Comparing crystals that contain sulfur by effective hole mass, effective electron mass, bulk modulus and mean nearest-neighbour distance

This page gives calculated effective hole mass, effective electron mass, bulk modulus and mean nearest-neighbour distance for 11 crystals that contain sulfur. The calculations were done in VASP 6.6.1 at the rVV10 level.

| crystal | structure | hole mass (mₑ) | electron mass (mₑ) | bulk modulus (GPa) | mean nearest-neighbour distance (Å) |
|---|---|---|---|---|---|
| PbS | rock salt | 0.15 | 0.2 | 55.12 | 3.014 |
| GeSnS2 | Pmn2_1 | 0.38 | 0.4 | 31.07 | 2.579 |
| WS2 | P6_3/mmc | 0.68 | 0.6 | 60.88 | 2.443 |
| WMo3S8 | P-6m2 | 0.78 | 0.7 | 59.26 | 2.438 |
| Si4Se7S | P3m1 | 0.41 | 0.4 | 40.35 | 2.464 |
| Ge4SeS3 | R3m | 0.38 | 0.3 | 40.81 | 2.579 |
| Ge4TeSe2S | Pm | 0.49 | 0.2 | 27.53 | 2.589 |
| Ge4Se3S | R3m | 0.19 | 0.4 | 38.18 | 2.615 |
| WMoSe2S2 | P-6m2 | 0.80 | 0.5 | 55.02 | 2.508 |
| Si2SeS3 | P-3m1 | 0.57 | 0.4 | 44.07 | 2.371 |
| MoS2 | P6_3/mmc | 0.75 | 0.7 | 58.59 | 2.436 |

The effective hole mass ranges from 0.15 mₑ for PbS up to 0.80 mₑ for WMoSe2S2. On the whole, the effective hole mass and the effective electron mass go up together: a larger effective hole mass tends to come with a larger effective electron mass. Ge4TeSe2S and Ge4Se3S do not follow this. The effective hole mass of Ge4TeSe2S is larger (0.49 mₑ versus 0.19 mₑ), but its effective electron mass of 0.2 mₑ is smaller than the 0.4 mₑ of Ge4Se3S. The mean effective hole mass is 0.78 mₑ for the 3 crystals that contain molybdenum and 0.41 mₑ for all other crystals in the table.